# Calculated work function and mean nearest-neighbour distance of sheets that contain palladium

I ran PBE+D3(BJ) calculations in VASP 6.6.1 for 10 sheets that contain palladium, and the table below gives the work function and mean nearest-neighbour distance that came out of them.

| crystal | form | work function (eV) | mean nearest-neighbour distance (Å) |
|---|---|---|---|
| PdBi2 | single layer | 3.62 | 2.9621 |
| PdAs2 | single layer | 4.37 | 2.7132 |
| AlPd4RuI2 | 2 layers | 4.72 | 2.7087 |
| Ta2PdSe6 | single layer | 5.11 | 2.5335 |
| TaNbPdSe6 | single layer | 5.16 | 2.5332 |
| Ta2PdSe4S2 | 2 layers | 5.28 | 2.4654 |
| Ta2PdSe2S4 | single layer | 5.49 | 2.4351 |
| Ta2PdS6 | 2 layers | 5.46 | 2.4031 |
| Nb2PdS6 | single layer | 5.63 | 2.4021 |
| TaNbPdS6 | 2 layers | 5.57 | 2.4008 |

The mean nearest-neighbour distance and the work function broadly run against each other here, so that a larger mean nearest-neighbour distance usually comes with a smaller work function. Not every pair fits, though. Ta2PdSe2S4 has a mean nearest-neighbour distance of 2.4351 Å and Ta2PdS6 one of 2.4031 Å, so Ta2PdSe2S4 is the one with the larger mean nearest-neighbour distance, and still its work function of 5.49 eV is larger than the 5.46 eV of Ta2PdS6.